## Band gaps calculated for crystals of space group I-4

For 9 crystals of space group I-4, the band gaps were calculated with SCAN using GPAW, and the results are collected in the table. The geometries came from an earlier relaxation with PBEsol. The mean atomic mass was taken from the chemical formula and was not calculated.

\begin{tabular}{lrr}
\hline
crystal & band gap (eV) & mean atomic mass (u) \\
\hline
Ga2CuAgSe4 & 0.475 & 78.3 \\
TaZn2BAs4 & 0.288 & 77.8 \\
Ga2HgS4 & 2.087 & 66.9 \\
Ba2WTeO8 & 3.615 & 59.5 \\
Al2HgS4 & 2.637 & 54.7 \\
ZrSi2GeO8 & 2.947 & 29.0 \\
GaPO4 & 5.464 & 27.4 \\
AlPO4 & 6.353 & 20.3 \\
BPO4 & 8.095 & 17.6 \\
\hline
\end{tabular}

In this set, the band gap was largest for BPO4, with 8.095 eV, and smallest for TaZn2BAs4, with 0.288 eV. On the whole, the band gap was smaller where the mean atomic mass was higher, although the tendency was not strict.

The tendency did not hold for Ga2CuAgSe4 and TaZn2BAs4. Although the mean atomic mass of Ga2CuAgSe4 was higher (78.3 u, compared with 77.8 u), its band gap came out larger (0.475 eV, compared with 0.288 eV). The 3 crystals that contain phosphorus had a mean band gap of 6.637 eV, against 2.008 eV for the remaining crystals.